Band gap and mean nearest-neighbour distance across crystals that contain oxygen

The table below lists the calculated band gap and mean nearest-neighbour distance of 12 crystals that contain oxygen. All values were obtained with PBE+D3(BJ)-ATM in the unnamed code.

```
crystal             band gap (eV)  mean nearest-neighbour distance (Å)
SiO2 (P3_121)                 5.8                                 1.62
YScSi2O7 (C2)                 4.7                                 1.73
BaSrHf2O6 (P4/mmm)            3.7                                 2.24
ZrHfO4 (P4/mmm)               3.3                                 2.20
Ba2HfTiO6 (Pmm2)              2.5                                 2.14
Ba2ZrSnO6 (P4/mmm)            2.2                                 2.25
NaLiO2 (P3m1)                 1.9                                 1.90
TiO2 (rutile)                 1.9                                 1.95
NbO2 (I4_1/amd)               0.0                                 2.01
MoO2 (rutile)                 0.0                                 2.00
YbO (rock salt)               0.0                                 2.39
P2O3 (P-3m1)                  0.0                                 1.64
```

No consistent connection between band gap and mean nearest-neighbour distance can be read from these values.